Calculated density, minimum direct gap and volume per atom for crystals of two elements

We used GPAW with WC to calculate the density, minimum direct gap and volume per atom of 9 crystals of two elements, and the table summarizes what came out. Unlike the other columns, the mean atomic mass comes straight from the chemical formula and was not calculated.

```
crystal             density (g/cm³)  mean atomic mass (u)  minimum direct gap (eV)  volume per atom (Å³)
TiO2 (P4_2/nmc)                 4.6                    27                    2.459                   9.7
HfO2 (fluorite)                10.9                    70                    3.692                  10.7
ZrO2 (P4_2/nmc)                 6.2                    41                    4.150                  11.0
TeO3 (R-3c)                     6.3                    44                    1.451                  11.6
RuAs2 (Pnnm)                    8.3                    84                    0.784                  16.7
Mg3P2 (P-3m1)                   2.3                    27                    1.762                  19.3
Mg3As2 (P-3m1)                  3.5                    45                    0.908                  21.1
Mg3Sb2 (P-3m1)                  4.1                    63                    1.123                  25.7
CdTe (zinc blende)              5.9                   120                    0.648                  33.9
```

The volume per atom is largest for CdTe (33.9 Å³) and smallest for TiO2 (9.7 Å³). The volume per atom and the minimum direct gap broadly move in opposite directions: a larger volume per atom usually comes with a smaller minimum direct gap. ZrO2 and TiO2 go against this tendency: with a volume per atom of 11.0 Å³, ZrO2 exceeds TiO2 (9.7 Å³) in this respect, yet its minimum direct gap, 4.150 eV, is larger than that of TiO2, 2.459 eV. Taken as a group, the 4 crystals that contain oxygen average 10.8 Å³ in volume per atom, against 23.3 Å³ for all other entries.